For 12 single layers, the minimum direct gap and electron affinity were computed with PW91. The program used was GPAW 26.7.0. The table summarises the results. The crystal structures used here had previously been relaxed with PBEsol.

| crystal | minimum direct gap (eV) | electron affinity (eV) |
|---|---|---|
| GeSnSe4 | 0.41 | 5.513 |
| Ti2Se3S | 0.46 | 5.671 |
| GeSnBi4Se8 | 0.89 | 4.956 |
| Zr2Se3S | 0.99 | 5.572 |
| BiSb3S6 | 1.09 | 5.188 |
| TaReSe2S2 | 1.41 | 4.206 |
| AgBiCl4 | 1.52 | 4.530 |
| WMoS4 | 1.81 | 4.052 |
| InI | 2.08 | 2.597 |
| NaBiCl4 | 3.05 | 4.747 |
| CaMg2I6 | 3.72 | 2.789 |
| CaMg2Br6 | 4.68 | 2.749 |

The table suggests an inverse connection between minimum direct gap and electron affinity. Crystals with a larger minimum direct gap usually show a smaller electron affinity. Not every crystal fits this picture. For NaBiCl4 the minimum direct gap is 3.05 eV, which is larger than the 1.41 eV of TaReSe2S2, but for TaReSe2S2 the electron affinity is 4.206 eV, and that of NaBiCl4, 4.747 eV, is larger. Of the crystals in the table, CaMg2Br6 has the largest minimum direct gap, 4.68 eV, and GeSnSe4 has the smallest, 0.41 eV.